**Computed density of states near the Fermi level and maximum atomic spin moment of crystals of space group Fm-3m**

We calculated density of states near the Fermi level and maximum atomic spin moment for 8 crystals of space group Fm-3m. The method was LDA. The program was CP2K 2026.2. The results are listed below. The input structures had been relaxed with PBEsol. The mean atomic mass is derived from the formula, not from the calculations.

\begin{tabular}{lrrr}
\hline
crystal & DOS within 0.2 eV of the Fermi level (states/eV per atom) & max. spin moment of an atom (μB) & mean atomic mass (u) \\
\hline
Rb2MnAgF6 & 0.20 & 3.947 & 44.77 \\
V2SnPbO6 & 0.35 & 0.313 & 52.38 \\
Fe3Sn & 0.86 & 2.657 & 71.56 \\
AlFe3 & 0.88 & 2.433 & 48.63 \\
Na2MnAgF6 & 0.17 & 3.982 & 32.28 \\
K2MnAgF6 & 0.19 & 3.970 & 35.50 \\
La2MnCrS6 & 0.33 & 3.463 & 57.71 \\
K3CoF6 & 0.75 & 3.146 & 29.02 \\
\hline
\end{tabular}

The densities of states near the Fermi level mostly run against the maximum atomic spin moments. A crystal with a larger maximum atomic spin moment usually has a lower density of states near the Fermi level. Fe3Sn and V2SnPbO6 are one exception to this. The maximum atomic spin moment of Fe3Sn is larger (2.657 μB against 0.313 μB). Its density of states near the Fermi level is higher (0.86 states/eV per atom against 0.35 states/eV per atom). The 4 crystals that contain manganese have a mean maximum atomic spin moment of 3.841 μB. The others have a mean of 2.137 μB. In Na2MnAgF6 3.982 μB, K2MnAgF6 3.970 μB, Rb2MnAgF6 3.947 μB, one element goes down its group of the periodic table. The maximum atomic spin moment decreases steadily along the series.

Some crystals in this set exist only on paper. Calculations of this kind cannot tell which ones can be made.